Comparing mean nearest-neighbour distance, net spin moment per atom, density of states near the Fermi level and work function across films with (010) faces that contain oxygen

Below are 19 films with (010) faces that contain oxygen. Their mean nearest-neighbour distance, net spin moment per atom, density of states near the Fermi level and work function come from calculations with PBEsol, run in the unnamed code.

| crystal | crystal structure | film | mean nearest-neighbour distance (Å) | net moment per atom (μB) | DOS within 0.2 eV of the Fermi level (states/eV per atom) | work function (eV) |
|---|---|---|---|---|---|---|
| NbNiO4(010) | P2/c | 10.9 Å | 1.881 | 0.17 | 0.4 | 7.364 |
| CuWO4(010) | P2/c | 5.5 Å | 1.858 | 0.16 | 0.2 | 6.635 |
| CrIn2TeO8(010) | Cmmm | 6.9 Å | 1.957 | 0.16 | 0.3 | 6.243 |
| TiRuO4(010) | – | 13 Å, O at the surface | 1.902 | 0.11 | 0.6 | 5.608 |
| Hf2V2SO7(010) | – | 13 Å, S at the surface | 1.979 | 0.17 | 0.5 | 5.432 |
| NbVO4(010) | P2_1/c | 9.4 Å | 1.887 | 0.33 | 0.4 | 5.267 |
| Ti2Ru2SO7(010) | – | 13 Å, S at the surface | 1.927 | 0.09 | 0.6 | 5.213 |
| Hf2V2SeO7(010) | – | 13 Å, Se at the surface | 1.991 | 0.18 | 0.6 | 5.202 |
| TiVO4(010) | Pc | 4.6 Å | 1.791 | 0.17 | 0.3 | 5.170 |
| HfVO4(010) | – | 13 Å, O at the surface | 1.920 | 0.17 | 0.5 | 5.049 |
| Ti2Ru2SeO7(010) | – | 13 Å, Se at the surface | 1.940 | 0.12 | 0.6 | 5.021 |
| Nb2VWO8(010) | Cmm2 | 3.4 Å | 1.936 | 0.16 | 0.4 | 4.963 |
| CrCo2Pd3O6(010) | C2/m | 12.8 Å | 1.904 | 0.34 | 0.5 | 4.612 |
| TaVO4(010) | Cmmm | 6.7 Å | 1.920 | 0.33 | 0.5 | 4.493 |
| Ba3IrSeO5(010) | – | 12 Å, Se at the surface | 2.181 | 0.20 | 0.4 | 4.045 |
| Ba3IrSO5(010) | – | 12 Å, S at the surface | 2.151 | 0.20 | 0.4 | 3.928 |
| Ba3IrO6(010) | – | 12 Å, O at the surface | 2.127 | 0.28 | 0.3 | 3.624 |
| Sr3Fe2O5(010) | Immm | 7.6 Å | 2.053 | 0.60 | 0.4 | 2.379 |
| Sr2FeO3(010) | Immm | 7.6 Å | 2.070 | 0.50 | 0.4 | 2.110 |

Of all the crystals here, Sr3Fe2O5(010) has the largest net spin moment per atom, with 0.60 μB. The smallest net spin moment per atom is found for Ti2Ru2SO7(010), with 0.09 μB. The work function and the net spin moment per atom tend to move in opposite directions. A crystal with a larger work function usually has a smaller net spin moment per atom. NbNiO4(010) and Ti2Ru2SO7(010) go against this tendency. NbNiO4(010) has the larger work function of the two (7.364 eV and 5.213 eV), but its net spin moment per atom of 0.17 μB is larger than that of Ti2Ru2SO7(010), which is 0.09 μB. For the net spin moment per atom, a mean of 0.11 μB holds for the 3 crystals that contain ruthenium, and a mean of 0.26 μB for the others. NbVO4(010) has a work function of 5.267 eV and Ti2Ru2SO7(010) one of 5.213 eV, so the two are nearly equal in this respect. Their net spin moment per atom tells a different story: 0.33 μB for NbVO4(010), 0.09 μB for Ti2Ru2SO7(010).